## Point defects in crystals that contain scandium, calculated maximum shift of a host atom and gap between filled and empty levels

The table lists the maximum shift of a host atom and gap between filled and empty levels of 9 point defects in crystals that contain scandium, calculated with PBEsol in VASP 6.6.1.

| crystal | crystal structure | defect | max. shift of a host atom (Å) | gap between filled and empty levels (eV) |
|---|---|---|---|---|
| YSc3AlN5 | Cm | Y-on-Sc antisite (site 1 of 3), cell of 30 atoms | 0.10 | 0.11 |
| YScN2 | P4/mmm | Sc-on-Y antisite, cell of 32 atoms | 0.06 | 0.02 |
| Sr3Sc2Cu2S2O5 | I4/mmm | Sr vacancy (12-fold site), cell of 27 atoms | 0.22 | 0.00 |
| YSc2Al2N5 | R3m | Sc vacancy (site 1 of 2), cell of 39 atoms | 0.13 | 0.00 |
| YSc2InN4 | I-4m2 | Y-on-Sc antisite (site 2 of 2), +2.25% biaxial strain in the (001) plane, cell of 32 atoms | 0.08 | 0.55 |
| LuScTa2O8 | C2 | Ta vacancy (site 1 of 2), cell of 23 atoms | 0.38 | 0.00 |
| Sc3InN4 | I4/mmm | In-on-Sc antisite (site 2 of 2), cell of 32 atoms | 0.08 | 0.58 |
| ScInSb2Te6 | – | Te vacancy (site 3 of 6), sheet, cell of 19 atoms | 0.42 | 0.00 |
| ScInN2 | R-3m | Sc-on-In antisite, cell of 28 atoms | 0.06 | 1.68 |

On the whole, as gap between filled and empty levels rises, maximum shift of a host atom falls, with some departures. An exception: the Y-on-Sc antisite in YSc2InN4, with gap between filled and empty levels 0.55 eV, has a maximum shift of a host atom of 0.08 Å, while the Sc-on-Y antisite in YScN2, with gap between filled and empty levels 0.02 eV, has 0.06 Å. So the Y-on-Sc antisite in YSc2InN4 has the larger gap between filled and empty levels, but its maximum shift of a host atom is larger. The mean gap between filled and empty levels is 0.70 eV among the 4 crystals that contain indium and 0.03 eV among the rest.